Calculated maximum gap near the Fermi level, change in volume per atom and distance to the site's neighbours of point defects in crystals that contain gallium

Below are PBE+D3(BJ) values of maximum gap near the Fermi level, change in volume per atom and distance to the site's neighbours for 11 point defects in crystals that contain gallium, all calculated with GPAW.

| crystal | crystal structure | defect | max. gap near the Fermi level (eV) | change in volume (%) | mean distance to neighbours (Å) |
|---|---|---|---|---|---|
| Ga4TeSe3 | P3m1 | S-doped, cell of 48 atoms | 0.47 | -0.46 | 2.40 |
| GaIn3S4 | P3m1 | 6.25% Cl | 0.82 | 0.51 | 2.71 |
| GaSe | R3m | 3.85% Br, −1.5% biaxial strain in the (0001) plane | 1.08 | -0.19 | 2.63 |
| Ga2In2TeSe3 | P3m1 | 8.33% Cl | 0.32 | 0.30 | 2.71 |
| GaIn3TeSe3 | P3m1 | I-doped, cell of 32 atoms | 0.36 | 0.36 | 2.84 |
| Ga2TeSe | P3m1 | Sb-doped, cell of 32 atoms | 0.20 | -1.15 | 2.62 |
| Ga2SeS | R3m | Te-doped, cell of 28 atoms | 1.06 | 2.95 | 2.65 |
| Ga6In2TeSe7 | P3m1 | 5.56% Sn | 0.36 | 0.54 | 2.79 |
| Ga3InS4 | P3m1 | Zn-doped, cell of 32 atoms | 1.01 | -0.74 | 2.37 |
| GaIn3Te2Se2 | P3m1 | 12.5% I | 0.32 | 0.71 | 2.98 |
| Ga8Te3Se4S | P3m1 | Al-doped, cell of 48 atoms | 0.42 | -0.06 | 2.40 |

Of all entries, Te-doped Ga2SeS has the largest change in volume per atom, at 2.95 %, and Sb-doped Ga2TeSe the smallest change in volume per atom, at -1.15 %. Across the table, a larger distance to the site's neighbours and a larger change in volume per atom generally occur together. I-doped GaIn3TeSe3 runs against this trend: its distance to the site's neighbours is larger than that of Te-doped Ga2SeS (2.84 Å against 2.65 Å), yet its change in volume per atom is smaller (0.36 % against 2.95 %). The distance to the site's neighbours of GaSe with 3.85% Br (2.63 Å) is close to that of Te-doped Ga2SeS (2.65 Å), yet their change in volume per atom values differ clearly (-0.19 % and 2.95 %).